In the table below are the lattice parameter a and lattice parameter b of 6 crystals of space group Immm that contain silver. These values were not taken from elsewhere but calculated by us with PET-OMAD-S in UPET. We list the mean atomic mass only for reference, since it follows from the chemical formula and not from the calculations.

\begin{tabular}{lrrr}
\hline
crystal & a (Å) & b (Å) & mean atomic mass (u) \\
\hline
Ca2AgPd2 & 4.4606 & 5.69 & 80.2 \\
AgAu2 & 2.8413 & 4.12 & 167.3 \\
AgAu4 & 2.8507 & 4.11 & 179.2 \\
Ag2Au3 & 2.8466 & 4.10 & 161.3 \\
CuAg3Sn2 & 4.1647 & 4.10 & 104.1 \\
MgAg2 & 3.0854 & 3.78 & 80.0 \\
\hline
\end{tabular}

The lattice parameter a ranges from 2.8413 Å for AgAu2 up to 4.4606 Å for Ca2AgPd2. Looking across the table, the lattice parameter a and the mean atomic mass mostly move in opposite directions, so that a larger lattice parameter a usually comes with a lower mean atomic mass. This tendency does not hold everywhere. Ca2AgPd2 has a larger lattice parameter a than MgAg2 (4.4606 Å against 3.0854 Å), yet its mean atomic mass of 80.2 u is higher than the 80.0 u of MgAg2.